Here we look at 12 films with (010) faces. Their electron affinity, ionisation energy and band gap were calculated with optB88-vdW in SIESTA and are given in the table. The crystal structures had been relaxed with PBE before these calculations.

| crystal | crystal structure | film | electron affinity (eV) | ionisation energy (eV) | band gap (eV) |
|---|---|---|---|---|---|
| Y2ScInN4(010) | Cm | 8.4 Å | 2.51 | 3.343 | 0.84 |
| ScAlGaN3(010) | Imm2 | 6.6 Å | 2.75 | 4.683 | 1.93 |
| MgSiN2(010) | Pna2_1 | 6.5 Å | 2.79 | 5.501 | 2.71 |
| Sc3InN4(010) | C2/m | 8.1 Å | 3.34 | 3.739 | 0.40 |
| MgZnO2(010) | Cm | 8.3 Å | 3.52 | 5.734 | 2.21 |
| BaGa2As2(010) | P2_1/c | 20.2 Å | 3.57 | 4.241 | 0.67 |
| SiGe5(010) | Imm2 | 6.1 Å, H-capped | 3.63 | 4.886 | 1.25 |
| AlGa2As3(010) | Imm2 | 18.3 Å | 4.16 | 5.192 | 1.04 |
| Al2GaP3(010) | Cc | 11.7 Å | 4.34 | 5.593 | 1.25 |
| LiLa2RuO6(010) | P2_1/c | 11.6 Å | 4.80 | 5.141 | 0.34 |
| Ta2O5(010) | Cmmm | 13.1 Å | 4.84 | 5.692 | 0.85 |
| TiO2(010) | Pbca | 9.3 Å | 5.34 | 7.947 | 2.61 |

The electron affinity and the ionisation energy mostly rise together here. LiLa2RuO6(010) and MgZnO2(010) go against this. Although LiLa2RuO6(010) has the larger electron affinity of the two, 4.80 eV against 3.52 eV, its ionisation energy is lower, 5.141 eV against 5.734 eV. BaGa2As2(010) and MgSiN2(010) are another exception: BaGa2As2(010) has the larger electron affinity (3.57 eV against 2.79 eV), yet its ionisation energy is lower, at 4.241 eV compared with 5.501 eV. The highest ionisation energy belongs to TiO2(010) (7.947 eV). The lowest ionisation energy belongs to Y2ScInN4(010) (3.343 eV).